**Films with (010) faces: calculated surface energy and band gap**

Below are 12 films with (010) faces. For each one, unnamed-code calculations at the r2SCAN level give the surface energy and band gap shown.

| crystal | crystal structure | film | surface energy (J/m²) | band gap (eV) |
|---|---|---|---|---|
| Sr2MgSb2(010) | Cmc2_1 | 8.8 Å | 0.646 | 1.189 |
| CaF2(010) | Pnma | 8.9 Å | 0.766 | 7.272 |
| ZrHfNbN3(010) | Imm2 | 4.5 Å | 1.525 | 0.000 |
| NiPtSiGe(010) | Pmc2_1 | 11.9 Å | 1.943 | 0.000 |
| CN(010) | Pnnm | 10.6 Å | 2.253 | 0.000 |
| LaAs2(010) | P2_1/c | 13.7 Å | 0.787 | 0.000 |
| TiSi2(010) | Immm | 8.5 Å | 1.861 | 0.000 |
| Mg2SnS3(010) | Immm | 5.5 Å | 0.155 | 2.436 |
| WMo(010) | Imma | 6.7 Å | 3.376 | 0.000 |
| ZnP2(010) | Pna2_1 | 5.1 Å | 1.054 | 0.000 |
| TaW(010) | Cmmm | 6.9 Å | 3.036 | 0.000 |
| HfTiSi4(010) | Amm2 | 5.4 Å | 2.165 | 0.000 |

You can see a tendency for the band gap to be smaller where the surface energy is higher. CaF2(010) does not fit this tendency: its surface energy is higher than that of Sr2MgSb2(010) (0.766 J/m² against 0.646 J/m²), yet its band gap is larger, 7.272 eV against 1.189 eV. The surface energy ranges from 0.155 J/m² for Mg2SnS3(010) up to 3.376 J/m² for WMo(010).